**Calculated distance to the site's neighbours and change in volume per atom of point defects in crystals that contain calcium**

Calculations were carried out with the chgnet package at the CHGNet 0.3.0+D3(BJ) level for 6 point defects in crystals that contain calcium. The distance to the site's neighbours and change in volume per atom obtained are listed below.

```
crystal   crystal structure                                                                defect  mean distance to neighbours (Å)  change in volume (%)
CaMgCl4                C2/m                                             O-doped, cell of 36 atoms                             2.00                  -1.8
Ca3MnO4                C2/m                     8.33% Sc, +0.5% biaxial strain in the (010) plane                             2.20                  -0.6
CaCdPCl                Pmm2                                                                 25% S                             2.63                  -0.4
CaBe2CS                P3m1  As-doped, +1.2% biaxial strain in the (0001) plane, cell of 30 atoms                             2.25                   0.6
Na2CaOF2             P4/mmm      K-doped, +1% biaxial strain in the (001) plane, cell of 24 atoms                             2.49                   2.8
Ca3WO6               P2_1/c                                                              4.17% Cl                             2.52                   3.0
```

The change in volume per atom and the distance to the site's neighbours are found to rise together in most cases. K-doped Na2CaOF2 goes against this: its change in volume per atom is larger than that of CaCdPCl with 25% S (2.8 % against -0.4 %), yet its distance to the site's neighbours is smaller (2.49 Å against 2.63 Å). The largest change in volume per atom in the table is found for Ca3WO6 with 4.17% Cl (3.0 %), and the smallest for O-doped CaMgCl4 (-1.8 %).